# Table of bulk modulus, minimum optical phonon frequency, Debye temperature and Young's modulus for crystals that contain phosphorus

Listed are 8 crystals that contain phosphorus with their bulk modulus, minimum optical phonon frequency, Debye temperature and Young's modulus, each calculated with PBEsol in GPAW 26.7.0.

| crystal | bulk modulus (GPa) | min. optical phonon at Γ (cm⁻¹) | elastic Debye temperature (K) | Young's modulus (GPa) |
|---|---|---|---|---|
| ZnCuP (half-Heusler) | 110 | 124.5 | 332.33 | 96.49 |
| In3AsP2 (I-4m2) | 64 | 53.2 | 274.83 | 79.42 |
| Al3SbP2 (P3m1) | 72 | 59.1 | 404.29 | 97.47 |
| TiCoP (half-Heusler) | 202 | 320.6 | 614.47 | 282.26 |
| Al2PN (R3m) | 109 | 146.3 | 537.24 | 114.41 |
| B3SbAsP (P3m1) | 133 | 102.6 | 647.05 | 269.66 |
| Co2P (antifluorite) | 248 | 308.2 | 591.06 | 302.46 |
| Cs4HgP2 (R-3m) | 14 | 31.7 | 115.10 | 16.77 |

As a tendency, crystals whose Young's modulus is higher also have a higher bulk modulus. An exception is Al3SbP2: its Young's modulus is higher than that of ZnCuP (97.47 GPa against 96.49 GPa), yet its bulk modulus is lower (72 GPa against 110 GPa). The Young's modulus ranges from 16.77 GPa for Cs4HgP2 to 302.46 GPa for Co2P.